The following table gives the calculated degree of spin polarisation near the Fermi level, density of states near the Fermi level and maximum atomic spin moment of 6 crystals of space group Amm2. The calculations were carried out with PW91 in FLEUR MaX-R8.1. All calculations were performed on structures that had been relaxed with PBEsol beforehand. The mean atomic mass given in the table is not a result of the calculations but follows directly from the formula.

```
crystal   mean atomic mass (u)  degree of spin polarisation (%)  DOS within 0.2 eV of the Fermi level (states/eV per atom)  max. spin moment of an atom (μB)
Fe3Co4Ni                  57.7                            50.61                                                        1.0                               2.5
Fe6CoNi                   56.6                            42.08                                                        0.9                               2.6
Fe6CoPt                   73.6                            41.42                                                        0.6                               2.7
TaMnH                     79.0                            17.79                                                        0.5                               1.5
FeNiB2                    34.0                             8.38                                                        0.4                               1.0
Co4NiRu3                  74.7                             3.36                                                        1.2                               1.5
```

The values of the degree of spin polarisation near the Fermi level extend from 3.36 %, obtained for Co4NiRu3, up to 50.61 %, obtained for Fe3Co4Ni. The maximum atomic spin moment and the degree of spin polarisation near the Fermi level are broadly related in the same sense, a larger maximum atomic spin moment usually going with a higher degree of spin polarisation near the Fermi level. An exception is provided by Fe6CoPt and Fe3Co4Ni. The maximum atomic spin moment is larger for Fe6CoPt, at 2.7 μB compared with 2.5 μB, yet the degree of spin polarisation near the Fermi level of Fe6CoPt is lower, at 41.42 % compared with 50.61 %.